## Calculated formation energy, density and mean nearest-neighbour distance for crystals that contain zinc

This table covers 9 crystals that contain zinc and gives formation energy, density and mean nearest-neighbour distance for each. The values come from SevenNet-l3i5 calculations run in SevenNet 0.13.0.

| crystal | structure | formation energy (eV/atom) | density (g/cm³) | mean nearest-neighbour distance (Å) |
|---|---|---|---|---|
| NaZn13 | Fm-3c | -0.0568 | 6.249 | 2.64 |
| Zn3PbTe2Se2 | Pm | -0.4941 | 5.731 | 2.60 |
| Mg5ZnS6 | R3 | -1.3181 | 2.317 | 2.42 |
| ZnCuO2 | I4_1/amd | -0.8395 | 6.796 | 2.13 |
| Zn2SnO4 | spinel | -1.4126 | 6.170 | 2.04 |
| Zn3In2O6 | R3m | -1.4395 | 5.921 | 2.03 |
| Mg3Zn5O8 | P3m1 | -1.8899 | 4.438 | 2.00 |
| MgZn7O8 | Cm | -1.5906 | 5.108 | 2.00 |
| MgZn3O4 | P-43m | -1.7307 | 4.779 | 1.99 |

NaZn13 has the highest formation energy in the table, -0.0568 eV/atom. Mg3Zn5O8 has the lowest formation energy, -1.8899 eV/atom. Where the formation energy is higher, the mean nearest-neighbour distance is mostly larger too. Exceptions exist. Take ZnCuO2: its formation energy, -0.8395 eV/atom, is higher than that of Mg5ZnS6, -1.3181 eV/atom. Yet its mean nearest-neighbour distance, 2.13 Å, is smaller than that of Mg5ZnS6, 2.42 Å. The crystals that contain oxygen, 6 of them, have a mean formation energy of -1.4838 eV/atom. For those that do not, it is -0.6230 eV/atom.